Listed below are the isotopically pure lattice thermal conductivity at 300 K, formation energy and volume per atom of 11 crystals of four elements, as calculated with PET-OMat-S using UPET 0.3.1. The mean atomic mass depends only on the chemical formula and is therefore not a result of the calculations. No conclusion about the synthesis of all of these crystals can be drawn from calculations of this type, and some of them have been described only on paper.

| crystal | structure | lattice thermal conductivity at 300 K, single isotopes (W/(m K)) | mean atomic mass (u) | formation energy (eV/atom) | volume per atom (Å³) |
|---|---|---|---|---|---|
| Al3GaAsP3 | Pmm2 | 39 | 39.8 | -0.53 | 21.5 |
| AlGa2InP4 | Amm2 | 31 | 50.6 | -0.40 | 22.2 |
| Al2GaAs2P | P3m1 | 30 | 50.8 | -0.47 | 22.7 |
| Al3GaIn2P6 | P3m1 | 28 | 47.2 | -0.43 | 22.6 |
| Al3Ga2InAs6 | P3m1 | 18 | 65.4 | -0.37 | 24.6 |
| Al3GaIn2As6 | P3m1 | 15 | 69.2 | -0.34 | 25.5 |
| Ga3InAs2P2 | P3m1 | 13 | 67.0 | -0.30 | 23.7 |
| AlIn2SbAs2 | Cm | 11 | 88.0 | -0.23 | 29.5 |
| Al3GaIn2Sb6 | P3m1 | 9 | 92.6 | -0.11 | 32.3 |
| Cu2ZnSnSe4 | I-4 | 6 | 78.4 | -0.39 | 23.9 |
| Ga2In2Bi3As | Pmm2 | 3 | 133.9 | 0.00 | 34.2 |

With 39 W/(m K), Al3GaAsP3 has the highest isotopically pure lattice thermal conductivity at 300 K of all crystals in the table, whereas the isotopically pure lattice thermal conductivity at 300 K of Ga2In2Bi3As is lowest, at 3 W/(m K). Where the mean atomic mass is higher, the isotopically pure lattice thermal conductivity at 300 K is mostly lower. Counter to this tendency, the isotopically pure lattice thermal conductivity at 300 K of AlGa2InP4 (31 W/(m K)) is higher than that of Al3GaIn2P6 (28 W/(m K)), even though the mean atomic mass of AlGa2InP4 is higher (50.6 u vs 47.2 u). When the crystals are divided according to whether they contain phosphorus, the mean isotopically pure lattice thermal conductivity at 300 K is 28 W/(m K) for the 5 that do and 10 W/(m K) for those that do not.